## Calculated electron affinity, minimum direct gap and ionisation energy for single layers

This table covers 16 single layers. Listed are electron affinity, minimum direct gap and ionisation energy, calculated at the LAK level with VASP 6.6.1. Geometries come from an earlier relaxation with PBEsol.

| crystal | electron affinity (eV) | minimum direct gap (eV) | ionisation energy (eV) |
|---|---|---|---|
| BiSbCl6 | 4.0 | 3.42 | 7.36 |
| ZrTiSn2S8 | 5.7 | 1.51 | 7.04 |
| BiSbBr6 | 3.9 | 3.11 | 6.91 |
| WMoO4 | 5.5 | 2.08 | 6.84 |
| BiSbI6 | 3.6 | 2.76 | 6.27 |
| GeP | 3.7 | 2.37 | 5.99 |
| SnPHS3 | 3.5 | 2.72 | 5.97 |
| ZrHfSe4 | 5.0 | 0.90 | 5.85 |
| Al8Te2Se5S | 3.5 | 2.32 | 5.81 |
| Sb2S3 | 3.8 | 1.63 | 5.47 |
| SnPHSe3 | 3.7 | 1.84 | 5.43 |
| WSe2 | 3.3 | 1.89 | 5.20 |
| CuTe2Br | 4.0 | 1.43 | 5.16 |
| CuTe2Cl | 4.0 | 1.37 | 5.10 |
| Sb2Te3 | 3.8 | 0.95 | 4.75 |
| WMoTe4 | 3.4 | 1.31 | 4.74 |

In most pairs of crystals, the one with the larger minimum direct gap also has the higher ionisation energy. SnPHS3 and ZrTiSn2S8 run against this tendency. SnPHS3 has the larger minimum direct gap, 2.72 eV against 1.51 eV, yet its ionisation energy is lower: 5.97 eV against 7.04 eV. Averaged over the 3 crystals that contain bismuth, minimum direct gap is 3.10 eV. Over the other crystals it is 1.72 eV. The largest minimum direct gap in the table belongs to BiSbCl6 at 3.42 eV, the smallest to ZrHfSe4 at 0.90 eV.